**Films with (110) faces that contain nickel: mean nearest-neighbour distance and surface energy**

Calculations with EAM in LAMMPS 22 Jul 2025 provide the mean nearest-neighbour distance and surface energy of 19 films with (110) faces that contain nickel, which are given in the table below.

```
crystal        crystal structure    film  mean nearest-neighbour distance (Å)  surface energy (J/m²)
NiCu2(110)                  C2/m   4.9 Å                                2.466                    2.6
FeNi5(110)                  Pmmm   6.0 Å                                2.449                    1.6
FeNi(110)                 P4/mmm   5.1 Å                                2.490                    1.7
CoNiCu(110)                 I4mm   3.5 Å                                2.478                    1.9
NiPt(110)                 P4/mmm   3.8 Å                                2.555                    2.6
TaNi2(110)                I4/mmm   4.5 Å                                2.463                    2.0
CoNiPd2(110)                Pmm2   4.3 Å                                2.522                    1.6
Fe2CoNi(110)              P4/mmm   5.4 Å                                2.491                    1.8
CoNiPdPt(110)               P4mm   5.6 Å                                2.559                    2.1
NiCu2Ag(110)                P4mm   5.7 Å                                2.516                    1.3
CoNiPt(110)                 I4mm   3.7 Å                                2.505                    2.5
NiPd(110)                 P4/mmm   9.6 Å                                2.594                    1.6
NiCu(110)                 P4/mmm   3.5 Å                                2.515                    2.8
Fe5Co4Ni(110)             P4/mmm   7.9 Å                                2.433                    1.7
FeCoNi2(110)                Pmmm   6.0 Å                                2.478                    1.7
Al5Ni2(110)                 C2/m  10.6 Å                                2.508                    1.4
NiCu3(110)                  Pmmm   6.2 Å                                2.499                    2.2
Ni(110)                      fcc  12.2 Å                                2.459                    2.0
FeNi2Pt(110)                Imma   6.3 Å                                2.498                    2.2
```

Of the crystals listed, NiPd(110) has the largest mean nearest-neighbour distance, 2.594 Å, and Fe5Co4Ni(110) the smallest, 2.433 Å. In this table, the surface energy and the mean nearest-neighbour distance show no clear relation.